Maximum atomic spin moment and maximum gap near the Fermi level of point defects in crystals that contain iodine, a worked exercise

The table below lists the maximum atomic spin moment and maximum gap near the Fermi level of 7 point defects in crystals that contain iodine, all calculated with r2SCAN+D3(BJ) in VASP.

```
crystal  crystal structure                                     defect  max. spin moment of an atom (μB)  max. gap near the Fermi level (eV)
Mg3ICl5               P31m          Cl interstitial, cell of 28 atoms                              0.43                               4.046
BiSI                  Pnma                 Te-doped, cell of 24 atoms                              0.45                               1.072
BiI                   C2/m  I vacancy (site 1 of 2), cell of 23 atoms                              0.15                               0.406
SbSI                  Pnma         Sb-on-S antisite, cell of 24 atoms                              0.16                               0.896
ZrI2Cl2               P2/c               Cl vacancy, cell of 29 atoms                              0.52                               1.732
BiTeI                 P3m1               Bi vacancy, cell of 26 atoms                              0.41                               1.131
SbI3Cl8                P-1                  O-doped, cell of 36 atoms                              0.41                               0.810
```

Crystals with a larger maximum gap near the Fermi level tend, on the whole, to have a larger maximum atomic spin moment as well. This does not hold for every pair. Although the maximum gap near the Fermi level of the Cl interstitial in Mg3ICl5 (4.046 eV) is larger than that of Te-doped BiSI (1.072 eV), the maximum atomic spin moment of the Cl interstitial in Mg3ICl5 is smaller: 0.43 μB against 0.45 μB.